Calculated minimum optical phonon frequency, volume per atom and maximum zone-centre phonon frequency without LO shift of crystals that contain calcium

The following table collects minimum optical phonon frequency, volume per atom and maximum zone-centre phonon frequency without LO shift for 13 crystals that contain calcium. These are calculated values, obtained with PBE using GPAW.

```
crystal	structure	min. optical phonon at Γ (cm⁻¹)	volume per atom (Å³)	max. phonon at Γ, no LO shift (cm⁻¹)
Ca2TiSnO6	P4/mmm	-209.76	12.57	816.7
CaMoGeO6	P312	-45.16	12.76	731.8
Ca3GeO	Pm-3m	-42.25	21.37	323.2
KCaI3	P4/mbm	-28.28	44.77	169.7
CaMgAsI	Pmm2	39.88	37.32	325.5
Ca3Ag3BiP2	P-6	57.16	22.40	222.8
Ca4CSI2	C2/m	60.16	27.04	418.9
CaMn2Sb2	P-3m1	62.09	25.51	221.6
CaGa2As2	R-3m	70.29	23.88	268.9
CaAgAs	P-62m	70.60	21.84	225.7
BaCaZr2O6	Pmm2	85.97	14.75	717.2
Ca3Mg	Fm-3m	115.72	36.09	178.6
CaGe2	CdI2 type	141.64	23.73	222.4
```

Among the crystals in the table, KCaI3 has the largest volume per atom (44.77 Å³), and Ca2TiSnO6 has the smallest volume per atom (12.57 Å³). If we compare the volume per atom with the maximum zone-centre phonon frequency without LO shift, we see a general tendency for a larger volume per atom to come with a lower maximum zone-centre phonon frequency without LO shift. We should not read too much into this tendency. For CaMgAsI the volume per atom is 37.32 Å³ and for CaGe2 it is 23.73 Å³, so CaMgAsI has the larger volume per atom. Its maximum zone-centre phonon frequency without LO shift, however, is higher, at 325.5 cm⁻¹ against 222.4 cm⁻¹.

When reading the phonon frequencies in the table, keep in mind that a negative number marks an imaginary frequency. A structure with an imaginary frequency is not stable in that form.